Comparing crystals that contain oxygen by electronic permittivity, band gap and effective hole mass

The table below lists the electronic permittivity, band gap and effective hole mass of 9 crystals that contain oxygen, all calculated with AM05 in VASP 6.6.1. For the geometry, the structures were taken as relaxed earlier with r2SCAN.

```json
[
  {"crystal": "La2YAl3O9", "structure": "P-3m1", "electronic relative permittivity": 4.778, "band gap (eV)": 3.19, "hole mass (mₑ)": 0.838},
  {"crystal": "TaNbBi2O8", "structure": "P2", "electronic relative permittivity": 6.598, "band gap (eV)": 2.34, "hole mass (mₑ)": 0.861},
  {"crystal": "AlCdNO", "structure": "Pmc2_1", "electronic relative permittivity": 5.205, "band gap (eV)": 0.81, "hole mass (mₑ)": 1.042},
  {"crystal": "ScAlO3", "structure": "R3c", "electronic relative permittivity": 4.228, "band gap (eV)": 4.68, "hole mass (mₑ)": 1.111},
  {"crystal": "CaAlNO", "structure": "Pmc2_1", "electronic relative permittivity": 4.246, "band gap (eV)": 1.89, "hole mass (mₑ)": 1.198},
  {"crystal": "MgTiZnSnO6", "structure": "R3", "electronic relative permittivity": 4.779, "band gap (eV)": 2.81, "hole mass (mₑ)": 1.492},
  {"crystal": "KLiNb2O6", "structure": "R3m", "electronic relative permittivity": 5.164, "band gap (eV)": 2.54, "hole mass (mₑ)": 1.635},
  {"crystal": "TiGeN2O", "structure": "Cc", "electronic relative permittivity": 4.879, "band gap (eV)": 2.57, "hole mass (mₑ)": 1.859},
  {"crystal": "TiSi2GeO8", "structure": "C2", "electronic relative permittivity": 2.673, "band gap (eV)": 4.42, "hole mass (mₑ)": 2.551}
]
```

Next, compare band gap and electronic permittivity. In this table, a larger band gap usually goes along with a lower electronic permittivity. Exceptions do occur, such as TiGeN2O compared with CaAlNO. With 2.57 eV against 1.89 eV, TiGeN2O has the larger band gap, but its electronic permittivity (4.879) is higher than that of CaAlNO (4.246). Among these crystals, TaNbBi2O8 has the highest electronic permittivity (6.598). The lowest value, 2.673, is found for TiSi2GeO8. The 3 crystals that contain titanium have a mean electronic permittivity of 4.110. For the others, the mean is 5.037.